### Computed values of elastic constant C13 and linear thermal expansion coefficient at 300 K for crystals of space group P4/mmm that contain silver

Listed below are 10 crystals of space group P4/mmm that contain silver with their elastic constant C13 and linear thermal expansion coefficient at 300 K, as computed with PBEsol in VASP.

```
crystal  C13 (GPa)  linear thermal expansion at 300 K (×10⁻⁶/K)
AgAu           131                                        14.91
Al3Ag           56                                        18.98
NiCu2Ag        149                                        13.99
AgPt           159                                        11.76
SrAgO2          30                                        16.57
AgRu3          191                                        10.09
AgPd           138                                        12.71
NaAgCl2         27                                        35.14
AgIr3          194                                         7.51
TaCo2Ag        197                                         9.50
```

The linear thermal expansion coefficient at 300 K ranges from 7.51 ×10⁻⁶/K for AgIr3 to 35.14 ×10⁻⁶/K for NaAgCl2. The table shows a tendency for the elastic constant C13 and the linear thermal expansion coefficient at 300 K to vary in opposite directions. Al3Ag and SrAgO2 are one exception. Al3Ag has the higher elastic constant C13 of the two, 56 GPa compared with 30 GPa, while its linear thermal expansion coefficient at 300 K, 18.98 ×10⁻⁶/K, is larger than that of SrAgO2, 16.57 ×10⁻⁶/K.